Data set of crystals of two elements with Fermi velocity and formation energy

With LDA in Quantum ESPRESSO 7.5, the Fermi velocity and formation energy were calculated for 14 crystals of two elements. The table collects the results.

| crystal | structure | mean Fermi velocity (×10⁵ m/s) | formation energy (eV/atom) |
|---|---|---|---|
| VN | WC type | 2.584 | -1.628 |
| ZrSi | Cmcm | 5.091 | -1.029 |
| TiSi | Cmcm | 3.443 | -0.861 |
| NbS | P6_3/mmc | 3.753 | -0.691 |
| YAg2 | I4/mmm | 5.905 | -0.372 |
| LiCd | Fd-3m | 10.645 | -0.305 |
| VNi2 | Immm | 3.665 | -0.278 |
| LaAg | CsCl type | 4.878 | -0.223 |
| NbAu2 | I4/mmm | 3.485 | -0.103 |
| CuPt | CsCl type | 3.218 | -0.088 |
| NbW | Cmmm | 8.121 | -0.062 |
| NbAl | P-3m1 | 4.137 | -0.007 |
| GaRu3 | Cu3Au type | 2.873 | 0.174 |
| GeC | rock salt | 6.877 | 1.191 |

Sorting the entries by formation energy does not put them in any recognisable order of Fermi velocity. Of all entries, LiCd has the highest Fermi velocity (10.645 ×10⁵ m/s) and VN the lowest (2.584 ×10⁵ m/s).